SIESTA calculations with optB88-vdW gave the density and effective hole mass of the 9 crystals that contain titanium in the table.

| crystal | density (g/cm³) | hole mass (mₑ) |
|---|---|---|
| Y2TiPbO6 (R32) | 5.82 | 4.03 |
| TiO2 (C2/m) | 3.65 | 3.68 |
| TiZn2GeO6 (R3) | 5.63 | 2.87 |
| TiSiSn2O8 (C2/m) | 5.55 | 1.76 |
| Sr3Ti2SnO9 (P4/mmm) | 5.38 | 1.24 |
| Ba3Hf2TiO9 (P-3m1) | 7.51 | 1.21 |
| Ba2HfTiO6 (Fm-3m) | 7.16 | 1.20 |
| Ba3HfTi2O9 (P-3m1) | 6.77 | 1.19 |
| HfTiO4 (Pmmn) | 7.56 | 1.18 |

- The density is highest for HfTiO4 (7.56 g/cm³) and lowest for TiO2 (3.65 g/cm³).
- On the whole, the density is lower for crystals whose effective hole mass is larger.
- Not every pair fits. Although the effective hole mass of Y2TiPbO6 is larger than that of Sr3Ti2SnO9 (4.03 mₑ, 1.24 mₑ), its density, 5.82 g/cm³, is higher than the 5.38 g/cm³ of Sr3Ti2SnO9.
- Averaged over the 4 crystals that contain hafnium, the density is 7.25 g/cm³, against 5.21 g/cm³ for the rest.